# Calculated volume per atom and band gap for crystals that contain oxygen

This entry holds the volume per atom and band gap of 14 crystals that contain oxygen, as calculated with vdW-DF-cx in SIESTA 5.4.2. The mean atomic masses were worked out from the formulas alone.

```
crystal           structure  volume per atom (Å³)  band gap (eV)  mean atomic mass (u)
La2O3                 P-3m1                16.175           3.81                 65.16
ZnCdO2                 P3m1                13.892           0.00                 52.45
BaNbO3     cubic perovskite                13.711           0.00                 55.65
ZrTiO4                I-4m2                12.879           2.18                 33.85
Na2NiO2                Immm                12.466           0.44                 27.33
BaSrTi2O6                Pm                12.360           1.92                 41.67
PdRhO2                 R-3m                11.971           0.00                 60.33
Sr2TiRuO6            P4/mmm                11.914           0.00                 42.02
HfSnO4               I4_1/a                11.464           2.72                 60.20
ZrHfO4               P2_1/m                11.133           4.12                 55.62
Cu2GeO4            I4_1/amd                10.807           0.00                 37.67
Ti3WO8                 P2/m                10.652           0.00                 37.95
ZrTiO4                P-4m2                10.517           2.37                 33.85
HfSiO4                 Cmmm                10.248           1.76                 45.10
```

The 3 crystals that contain zirconium have a mean band gap of 2.89 eV, the others one of 0.97 eV. Knowing the band gap of a crystal here says little about its mean atomic mass.